Exercise: minimum direct gaps for a set of crystals that contain zinc

The minimum direct gaps of 11 crystals that contain zinc appear in the table that follows. They come from calculations with PBE+U, carried out in Quantum ESPRESSO. All geometries were taken from earlier relaxations with PBE. The mean atomic mass is simply worked out from the formula, and so stands apart from the calculated values.

```
crystal,structure,mean atomic mass (u),minimum direct gap (eV)
MgZnIn4O8,F-43m,48.35,1.515
BaZnF4,Cmc2_1,46.45,5.181
MgSc4ZnO8,F-43m,28.39,3.597
MgZnGa4O8,F-43m,35.47,2.803
K2ZrZnO4,F-43m,37.35,2.102
MgZnCd2Te4,Cm,103.11,1.013
MgZnAl4O8,F-43m,23.26,4.465
Mg2ZnGeO4,R3m,31.33,2.113
Zn3HgS4,Cm,65.62,1.143
Zn2SiO4,I4/mmm,31.83,2.223
Zn4TeSeS2,R3m,66.53,0.277
```

Crystals with a larger minimum direct gap tend, on the whole, to have a lower mean atomic mass. Compare BaZnF4 with Mg2ZnGeO4: BaZnF4 has the larger minimum direct gap, 5.181 eV as against 2.113 eV, and yet its mean atomic mass (46.45 u) is higher than that of Mg2ZnGeO4 (31.33 u). Consider the crystals that differ only in one element taken from the same group: MgZnAl4O8 4.465 eV, MgZnGa4O8 2.803 eV, MgZnIn4O8 1.515 eV. The minimum direct gap drops at each step down the group. Of all the crystals listed, BaZnF4 has the largest minimum direct gap (5.181 eV) and Zn4TeSeS2 the smallest (0.277 eV).